**Calculated density and bulk modulus for crystals that contain rhodium**

This table lists the density and bulk modulus of 9 crystals that contain rhodium, calculated with PET-OMAD-S in UPET 0.3.1.

| crystal | density (g/cm³) | bulk modulus (GPa) |
|---|---|---|
| Al3NiRhRu (P4mm) | 7.494 | 182 |
| RhTe (wurtzite) | 8.180 | 75 |
| RhTe2 (Pa-3) | 8.869 | 107 |
| CuRh (P4/mmm) | 11.019 | 219 |
| Pd3Rh (Cu3Au type) | 12.282 | 210 |
| Rh5Mo (P-62m) | 12.370 | 300 |
| RhRu3 (Cmcm) | 12.644 | 317 |
| TaCo2Rh (P4/mmm) | 13.345 | 244 |
| AuRh3 (Cmmm) | 14.710 | 241 |

Crystals with a higher bulk modulus tend to have a higher density as well, although the relation is not strict. The tendency does not hold for Rh5Mo and AuRh3. Although the bulk modulus of Rh5Mo is higher (300 GPa compared with 241 GPa), its density, 12.370 g/cm³, is lower than that of AuRh3, 14.710 g/cm³. The bulk modulus ranges from 75 GPa for RhTe to 317 GPa for RhRu3.